Crystals that contain zinc: calculated volume per atom and elastic constant C33

Using SevenNet-l3i5 within SevenNet, we calculated the volume per atom and elastic constant C33 of 9 crystals that contain zinc. The results are collected in the table.

```json
[
  {"crystal": "ZnHg4Te4Se", "structure": "I-4", "volume per atom (Å³)": 34.099, "C33 (GPa)": 47},
  {"crystal": "Zn5CuO6", "structure": "P3m1", "volume per atom (Å³)": 12.307, "C33 (GPa)": 166},
  {"crystal": "ZnSiN2", "structure": "R-3m", "volume per atom (Å³)": 8.876, "C33 (GPa)": 428},
  {"crystal": "Zn3Cd2Te2S3", "structure": "R3m", "volume per atom (Å³)": 26.265, "C33 (GPa)": 92},
  {"crystal": "La6ZnSiC2", "structure": "P4/mmm", "volume per atom (Å³)": 27.640, "C33 (GPa)": 110},
  {"crystal": "Zn3Cd2Se2S3", "structure": "R3m", "volume per atom (Å³)": 23.958, "C33 (GPa)": 103},
  {"crystal": "Zn4SeS3", "structure": "P3m1", "volume per atom (Å³)": 21.125, "C33 (GPa)": 119},
  {"crystal": "MgZn3Si4N8", "structure": "R-3m", "volume per atom (Å³)": 8.817, "C33 (GPa)": 426},
  {"crystal": "Sc2ZnGeN4", "structure": "P-6m2", "volume per atom (Å³)": 12.614, "C33 (GPa)": 202}
]
```

In general, the volume per atom is smaller where the elastic constant C33 is higher, although the relation is not strict. This tendency is not without exceptions. Although ZnSiN2 has the higher elastic constant C33 (428 GPa against 426 GPa for MgZn3Si4N8), its volume per atom of 8.876 Å³ is larger than that of MgZn3Si4N8, 8.817 Å³. For the 3 entries that contain nitrogen, the mean elastic constant C33 amounts to 352 GPa, as against 106 GPa for the rest.